Calculations with r2SCAN in GPAW yield the maximum atomic spin moment and formation energy of the 8 crystals of space group F-43m in the table. The mean atomic mass is not a result of the calculations but follows from the formula.

| crystal | max. spin moment of an atom (μB) | formation energy (eV/atom) | mean atomic mass (u) |
|---|---|---|---|
| InCoAgAu | 1.84 | 0.0993 | 119.65 |
| TiNbCo4 | 1.50 | -0.1448 | 62.75 |
| Mn2AlCo | 3.54 | -0.2354 | 48.95 |
| V4GaTe8 | 1.88 | -0.5413 | 99.56 |
| Cr4CdCoO8 | 2.77 | -2.0787 | 36.24 |
| ZnCr4CoO8 | 2.77 | -2.1597 | 32.88 |
| MgCr4CoO8 | 2.77 | -2.3390 | 29.94 |
| LaTiFePbO6 | 4.07 | -2.5914 | 54.58 |

The maximum atomic spin moment of LaTiFePbO6, 4.07 μB, is the largest in the table, and that of TiNbCo4, 1.50 μB, is the smallest. Crystals with a larger maximum atomic spin moment tend to have a lower formation energy. An exception is Mn2AlCo: its maximum atomic spin moment is larger than that of Cr4CdCoO8 (3.54 μB against 2.77 μB), yet its formation energy is higher (-0.2354 eV/atom against -2.0787 eV/atom). For the 4 crystals that contain oxygen, the maximum atomic spin moment averages 3.10 μB. The remaining crystals average 2.19 μB.